Here we look at 8 crystals that contain arsenic. The table shows their elastic constant C13, estimated Vickers hardness, transverse speed of sound and density. We calculated these values with PET-OMAD-S, using UPET 0.3.1.

| crystal | C13 (GPa) | estimated Vickers hardness (GPa) | transverse speed of sound (km/s) | density (g/cm³) |
|---|---|---|---|---|
| In2AsP (R3m) | 33 | 4 | 2.3 | 5.201 |
| Ga2In4As3P3 (P3m1) | 35 | 4 | 2.4 | 5.073 |
| Ga3SbAs2 (I-4m2) | 42 | 5 | 2.5 | 5.416 |
| In2AsP (I-42d) | 47 | 4 | 2.3 | 5.203 |
| In3AsPN (P3m1) | 48 | 4 | 2.2 | 5.649 |
| Al4SbAsP2 (P-42m) | 53 | 5 | 3.3 | 3.305 |
| Al2AsN (P3m1) | 70 | 5 | 2.9 | 3.720 |
| B4AsPN2 (P-42m) | 131 | 24 | 6.3 | 4.058 |

Now compare the density with the transverse speed of sound. Crystals with a higher density mostly have a lower transverse speed of sound. This is a tendency, not a strict rule. Be careful with this trend. For Ga3SbAs2, the density is 5.416 g/cm³ and the transverse speed of sound is 2.5 km/s. For In2AsP (R3m), the density is 5.201 g/cm³ and the transverse speed of sound is 2.3 km/s. Here the higher density comes with a transverse speed of sound that is higher.

Let us start with the density. In3AsPN has the highest density in the table, at 5.649 g/cm³. Al4SbAsP2 has the lowest, at 3.305 g/cm³. The table contains 4 crystals that contain indium. For these, the mean density comes to 5.282 g/cm³. For all others it comes to 4.125 g/cm³.